The table below lists the mean nearest-neighbour distance and formation energy of 8 crystals of space group I4/mmm that contain oxygen, which we calculate with SevenNet-l3i5 in SevenNet 0.13.0.

| crystal | mean nearest-neighbour distance (Å) | formation energy (eV/atom) |
|---|---|---|
| NaCuO | 2.0228 | −1.012 |
| KCuO | 2.1409 | −1.009 |
| K4TaBiSb2O12 | 2.1809 | −1.686 |
| RbCuO | 2.1901 | −0.966 |
| YMg2PO2 | 2.2269 | −2.154 |
| CsCuO | 2.2462 | −0.959 |
| Tl2Pb3O5F2 | 2.3731 | −1.080 |
| Ba4Sb2O | 3.0521 | −1.526 |

Across the table, the formation energy gives no clear indication of the mean nearest-neighbour distance.